For 9 crystals of space group F-43m, the density of states near the Fermi level, degree of spin polarisation near the Fermi level and maximum atomic spin moment were calculated with r2SCAN using VASP, and the results are collected in the table below. Each structure had already been relaxed with PBE, and these calculations were performed on the resulting geometries.

```
crystal	DOS within 0.2 eV of the Fermi level (states/eV per atom)	degree of spin polarisation (%)	max. spin moment of an atom (μB)
BaSrTiRuO6	0.216	100.0	1.430
CoRe2Si	0.405	1.9	1.708
SrCaNbFeO6	0.552	52.5	1.847
MnAlCoSn	0.274	2.8	3.559
MnCoNiSi	0.348	7.7	3.655
MnCoNiGe	0.261	27.2	3.726
MnCoNiSn	0.236	30.2	3.828
MnCoNiPb	0.225	46.4	3.884
BaSrDySbO6	0.670	100.0	4.828
```

Within this set, knowing the degree of spin polarisation near the Fermi level of a crystal says little about its density of states near the Fermi level. In the series MnCoNiSi 0.348 states/eV per atom, MnCoNiGe 0.261 states/eV per atom, MnCoNiSn 0.236 states/eV per atom, MnCoNiPb 0.225 states/eV per atom, where one element is swapped for the next one down its group, every step brings a drop in the density of states near the Fermi level. At 0.670 states/eV per atom, the density of states near the Fermi level of BaSrDySbO6 exceeds that of every other entry, and at 0.216 states/eV per atom, the density of states near the Fermi level of BaSrTiRuO6 is below all the rest. It should be borne in mind that some of these crystals exist only on paper, as calculations such as these cannot establish whether each can be made.